A table of density and volume per atom for crystals of two elements

We calculated the density and volume per atom for 9 crystals of two elements, using PBE+SOC in VASP, and collected the results in the table that follows. Keep in mind that the mean atomic mass is fixed by the formula and isn't calculated.

| crystal | density (g/cm³) | volume per atom (Å³) | mean atomic mass (u) |
|---|---|---|---|
| KZn (CsCl type) | 2.33 | 37.26 | 52 |
| HgSe (I-4m2) | 7.58 | 30.62 | 140 |
| RbCl (rock salt) | 2.67 | 37.57 | 60 |
| RbBr (rock salt) | 3.15 | 43.53 | 83 |
| TiS2 (Cm) | 2.85 | 21.75 | 37 |
| KBr (CsCl type) | 2.99 | 33.05 | 60 |
| NbP (zinc blende) | 4.72 | 21.78 | 62 |
| AlSn (WC type) | 4.79 | 25.24 | 73 |
| RbBr (CsCl type) | 3.71 | 37.04 | 83 |

HgSe comes out with the highest density in the table, 7.58 g/cm³, while KZn has the lowest, 2.33 g/cm³. The density and the mean atomic mass go the same way on the whole, in that the higher the one, the higher the other, as a rule rather than without fail. The tendency does not hold for every pair. NbP has the higher density (4.72 g/cm³ against 3.15 g/cm³ for RbBr (rock salt)), yet its mean atomic mass of 62 u is lower than that of RbBr (rock salt), at 83 u. Although the atoms in RbBr (rock salt) are heavier than those in NbP, the volume per atom is 43.53 Å³ against 21.78 Å³, and that extra room is what makes RbBr (rock salt) the less dense crystal.